## Films with (001) faces: band gap, ionisation energy and electron affinity

In this exercise we work with 20 films with (001) faces, whose band gap, ionisation energy and electron affinity were computed at the PBE level in VASP 6.6.1.

| crystal | crystal structure | film | band gap (eV) | ionisation energy (eV) | electron affinity (eV) |
|---|---|---|---|---|---|
| Ba2HfO4(001) | I4/mmm | 6.8 Å | 2.468 | 3.56 | 1.1 |
| Ba2TiO4(001) | I4/mmm | 6.7 Å | 1.865 | 3.26 | 1.4 |
| LiH(001) | rock salt | 4.0 Å | 2.257 | 4.08 | 1.8 |
| PbSeO3(001) | P2_1/m | 19.2 Å | 3.076 | 5.75 | 2.7 |
| MgTiN2(001) | Pnma | 7.1 Å | 1.591 | 4.36 | 2.8 |
| LuN(001) | rock salt | 7.1 Å | 0.409 | 3.27 | 2.9 |
| Sc2AlN3(001) | – | 13 Å, Sc at the surface | 0.149 | 3.06 | 2.9 |
| YN(001) | rock salt | 17.2 Å | 0.189 | 3.24 | 3.0 |
| HfCdO3(001) | C2/m | 14.1 Å | 2.550 | 6.15 | 3.6 |
| Si3Ge(001) | P2/m | 13.5 Å, H-capped | 0.700 | 4.44 | 3.7 |
| Ge(001) | P4_32_12 | 7.2 Å, H-capped | 1.431 | 5.18 | 3.7 |
| HfTiO4(001) | P2_1/c | 5.2 Å | 2.925 | 6.70 | 3.8 |
| NaTmO2(001) | I4_1/amd | 5.1 Å | 0.360 | 4.15 | 3.8 |
| Si(001) | Cmcm | 19.1 Å, H-capped | 0.541 | 4.41 | 3.9 |
| K2SnTe3(001) | Cmce | 13.3 Å | 1.211 | 5.25 | 4.0 |
| CdSe2(001) | Pa-3 | 6.7 Å | 0.809 | 5.07 | 4.3 |
| TiCu4S4(001) | I-42m | 10.7 Å | 0.913 | 5.56 | 4.7 |
| Al2Ga2SiO8(001) | C2/m | 7.5 Å | 1.518 | 6.62 | 5.1 |
| GeO2(001) | – | 11 Å, O at the surface | 2.039 | 8.10 | 6.1 |
| GeSnO4(001) | I4_1/a | 8.2 Å | 1.075 | 7.80 | 6.7 |

Reading down the column, GeO2(001) has the highest ionisation energy, 8.10 eV, and Sc2AlN3(001) the lowest, 3.06 eV. If the rows are compared pairwise, the one with the larger electron affinity usually also has the higher ionisation energy. NaTmO2(001) runs against this trend. Its electron affinity is larger than that of PbSeO3(001) (3.8 eV against 2.7 eV), yet its ionisation energy is lower (4.15 eV against 5.75 eV). If only the 4 crystals that contain nitrogen are taken, the mean ionisation energy is 3.48 eV. Without them it is 5.38 eV.